In this section we turn to 12 crystals of four elements, whose Fermi velocities were calculated with PBEsol using FLEUR and are set out in the table below. All structures had first been relaxed with PBE, and the present calculations were carried out on these relaxed structures. The mean atomic mass in the table is not a result of the calculations but follows directly from the chemical formula.

| crystal | structure | mean atomic mass (u) | mean Fermi velocity (×10⁵ m/s) |
|---|---|---|---|
| SnPbBiP | R3m | 141.5 | 7.05 |
| TiTaCuRu | P4mm | 98.4 | 2.75 |
| TaNbAsP | Imm2 | 94.9 | 3.49 |
| LiInBiCl | P-6m2 | 91.5 | 3.22 |
| AlCoCuPt | P4mm | 86.1 | 2.60 |
| AlNiCuPt | F-43m | 86.1 | 6.33 |
| CoNiPdRu | Pmmm | 81.3 | 2.48 |
| HfNbCN | R3m | 74.4 | 6.58 |
| AlNiCuRh | F-43m | 63.0 | 3.27 |
| ZrNbCN | R3m | 52.5 | 6.57 |
| MgCuPCl | Pmm2 | 38.6 | 4.71 |
| CaNiSO | Pmmm | 36.7 | 3.61 |

The Fermi velocities range from 2.48 ×10⁵ m/s for CoNiPdRu up to 7.05 ×10⁵ m/s for SnPbBiP. No clear connection between the Fermi velocity and the mean atomic mass can be made out in this table. A mean Fermi velocity of 5.55 ×10⁵ m/s is found for the 3 crystals that contain niobium, and of 4.00 ×10⁵ m/s for the rest.